Calculations with PBEsol in FLEUR gave the Fermi velocity and net spin moment per atom listed here for 9 crystals that contain cobalt. Geometries were taken from a prior relaxation with PBE.

```
crystal	structure	mean Fermi velocity (×10⁵ m/s)	net moment per atom (μB)
FeCo2	P-3m1	3.0	1.94
CoRu	C2/m	3.1	0.49
MnFeCoPd	P4mm	2.1	2.08
TiCo3	Cu3Au type	2.3	0.67
MnCo2Ge	Heusler	5.0	1.25
Fe2CoPt	P2/m	2.7	1.87
FeCo	Imma	3.7	2.20
AlCoNi2	R3m	2.1	0.50
MnCo3	P2/m	2.4	2.04
```

Here the Fermi velocity shows no consistent relation to the net spin moment per atom.